Here we look at 15 crystals of three elements. For each one, the table gives the mean nearest-neighbour distance and bulk modulus as calculated with MACE-MPA-0 using MACE.

\begin{tabular}{lrr}
\hline
crystal & mean nearest-neighbour distance (Å) & bulk modulus (GPa) \\
\hline
HfVN2 (Pmmn) & 2.15 & 231.91 \\
Fe2SbSe (P-6m2) & 2.51 & 76.06 \\
Nb2Cd3Bi4 (P-43m) & 2.83 & 47.21 \\
PdIr3Si8 (Cmmm) & 2.48 & 177.14 \\
Ni3Sn2Sb2 (Cm) & 2.62 & 95.72 \\
V3Mn3Si2 (Pm) & 2.44 & 193.40 \\
MnSbO3 (R3m) & 2.01 & 81.09 \\
LiAg3I4 (C2/m) & 3.04 & 27.12 \\
TaNb7N8 (Fmm2) & 2.22 & 406.89 \\
MgBe3O4 (Amm2) & 1.67 & 156.20 \\
Cr3WO8 (Pm) & 1.93 & 113.46 \\
GaCuO2 (P6\_3/mmc) & 1.91 & 131.00 \\
MgCd3S4 (P3m1) & 2.53 & 50.94 \\
Pd5Pt3Ge8 (Pm) & 2.52 & 123.36 \\
CuAg2Bi (P3m1) & 2.78 & 60.90 \\
\hline
\end{tabular}

- A quick scan shows that the mean nearest-neighbour distance ranges from 1.67 Å for MgBe3O4 up to 3.04 Å for LiAg3I4.
- One trend stands out: when the mean nearest-neighbour distance is larger, the bulk modulus is in most cases lower.
- Not every pair follows it. Compare PdIr3Si8 and MnSbO3: the mean nearest-neighbour distance of PdIr3Si8 is 2.48 Å, that of MnSbO3 is 2.01 Å, but for the bulk modulus we find 177.14 GPa for PdIr3Si8 and 81.09 GPa for MnSbO3, so the bulk modulus of PdIr3Si8 is higher.